Calculations with PBEsol, run in GPAW, provide the mean nearest-neighbour distance and work function of the 13 films with (100) faces listed below.

```
crystal,crystal structure,film,mean nearest-neighbour distance (Å),work function (eV)
LuTi2Ge2Sb(100),–,"7 Å, Lu at the surface",2.664,3.4
SrGa2CdPd(100),P4/nmm,8.8 Å,2.681,3.6
Cu2GeTe3(100),Imm2,8.5 Å,2.531,4.9
AlBP2(100),C2/m,17.7 Å,2.005,5.3
TaNbSe8(100),P422,5.9 Å,2.483,4.6
GeSn(100),C2/m,10.8 Å,2.707,4.5
Al2BP3(100),I-4m2,5.4 Å,2.170,5.3
W3Mo2(100),C2/m,7.0 Å,2.618,4.2
CuAu(100),Pmmn,7.0 Å,2.545,4.9
NbWSi4(100),Cmmm,9.1 Å,2.581,4.3
MgPb(100),C2/m,11.0 Å,3.115,3.9
Ga(100),Cmce,4.5 Å,2.520,4.4
Ti2Si3Ge(100),C2,4.2 Å,2.468,4.3
```

A larger mean nearest-neighbour distance is usually accompanied by a smaller work function in this table. Not every pair follows the trend. CuAu(100), whose mean nearest-neighbour distance is larger than that of Ti2Si3Ge(100) (2.545 Å versus 2.468 Å), has a work function of 4.9 eV, which is larger than the 4.3 eV found for Ti2Si3Ge(100). GeSn(100) and W3Mo2(100) also run against the tendency: the mean nearest-neighbour distance is larger for GeSn(100), at 2.707 Å compared with 2.618 Å, while the work function of GeSn(100), 4.5 eV, is larger than that of W3Mo2(100), 4.2 eV.